The maximum shift of a host atom and outward shift of the neighbours listed here for 10 tin vacancies in crystals that contain tin are calculated values. We obtained them with PBEsol in VASP.

```json
[
  {"crystal": "SnC", "crystal structure": "P6_3mc", "defect": "Sn vacancy (site 1 of 2), cell of 31 atoms", "max. shift of a host atom (Å)": 0.2, "mean outward shift of neighbours (Å)": 0.20},
  {"crystal": "Mg2SiSnAs4", "crystal structure": "C2", "defect": "Sn vacancy, −3% biaxial strain in the (110) plane, cell of 31 atoms", "max. shift of a host atom (Å)": 0.8, "mean outward shift of neighbours (Å)": -0.56},
  {"crystal": "Si2GeSnC2", "crystal structure": "P3m1", "defect": "Sn vacancy, cell of 23 atoms", "max. shift of a host atom (Å)": 0.2, "mean outward shift of neighbours (Å)": 0.09},
  {"crystal": "Si4Ge3Sn3", "crystal structure": "R3m", "defect": "Sn vacancy (next to 3 Ge and 1 Si), cell of 29 atoms", "max. shift of a host atom (Å)": 0.7, "mean outward shift of neighbours (Å)": -0.64},
  {"crystal": "MgSn2Pb3Se6", "crystal structure": "P3m1", "defect": "Sn vacancy (site 1 of 2), cell of 35 atoms", "max. shift of a host atom (Å)": 0.1, "mean outward shift of neighbours (Å)": 0.05},
  {"crystal": "Ag2AuSn", "crystal structure": "P4/mmm", "defect": "Sn vacancy, cell of 31 atoms", "max. shift of a host atom (Å)": 0.1, "mean outward shift of neighbours (Å)": -0.06},
  {"crystal": "Si2SnO6", "crystal structure": "C2/c", "defect": "Sn vacancy, cell of 35 atoms", "max. shift of a host atom (Å)": 0.5, "mean outward shift of neighbours (Å)": 0.04},
  {"crystal": "Si7Sn", "crystal structure": "Cm", "defect": "Sn vacancy, cell of 31 atoms", "max. shift of a host atom (Å)": 0.6, "mean outward shift of neighbours (Å)": -0.37},
  {"crystal": "Si5Sn", "crystal structure": "Fmm2", "defect": "Sn vacancy (site 1 of 2), cell of 35 atoms", "max. shift of a host atom (Å)": 0.7, "mean outward shift of neighbours (Å)": -0.39},
  {"crystal": "Si4SnC5", "crystal structure": "P3m1", "defect": "Sn vacancy, cell of 39 atoms", "max. shift of a host atom (Å)": 0.2, "mean outward shift of neighbours (Å)": -0.03}
]
```

The largest outward shift of the neighbours here is that of the Sn vacancy in SnC, 0.20 Å, and the smallest is that of the Sn vacancy in Si4Ge3Sn3, -0.64 Å. Across the table, a larger maximum shift of a host atom tends to go with a smaller outward shift of the neighbours.

The Sn vacancy in SnC and the Sn vacancy in Ag2AuSn go against this tendency. The Sn vacancy in SnC has the larger maximum shift of a host atom of the two (0.2 Å against 0.1 Å), yet its outward shift of the neighbours (0.20 Å) is larger than that of the Sn vacancy in Ag2AuSn (-0.06 Å). The 3 crystals that contain carbon have a mean outward shift of the neighbours of 0.09 Å. The others have a mean of -0.28 Å.